# Change in volume per atom and distance to the site's neighbours across a set of point defects in crystals that contain tin

What follows is a table of 8 point defects in crystals that contain tin together with their change in volume per atom and distance to the site's neighbours. The values are not measured but calculated, using GFN1-xTB as implemented in tblite.

| crystal | crystal structure | defect | change in volume (%) | mean distance to neighbours (Å) |
|---|---|---|---|---|
| SiSn | R3m | 25% Ga | 3.257 | 2.591 |
| Si5Ge8Sn3 | Pmm2 | Sb-doped, cell of 32 atoms | 1.362 | 2.655 |
| Ge7Sn | R3m | Sb-doped, cell of 32 atoms | 0.974 | 2.682 |
| Si2Ge7Sn | R3m | 16.7% Ga | 0.719 | 2.537 |
| SiGeSn2 | R-3m | 25% Ga | 0.402 | 2.638 |
| Si3Ge2Sn | P3m1 | As-doped, cell of 24 atoms | −0.331 | 2.539 |
| SiGe4Sn | P3m1 | P-doped, cell of 24 atoms | −2.211 | 2.469 |
| Si2Sn | P-3m1 | B-doped, cell of 24 atoms | −4.821 | 2.217 |

The distance to the site's neighbours broadly follows the change in volume per atom, so that crystals whose change in volume per atom is larger tend to have a distance to the site's neighbours that is larger too. The tendency does not hold everywhere. Compared with Sb-doped Ge7Sn, SiSn with 25% Ga has the larger change in volume per atom (3.257 % against 0.974 %) but a distance to the site's neighbours that is smaller, 2.591 Å against 2.682 Å. Of the crystals listed, Sb-doped Ge7Sn has the largest distance to the site's neighbours, 2.682 Å, and B-doped Si2Sn the smallest, at 2.217 Å.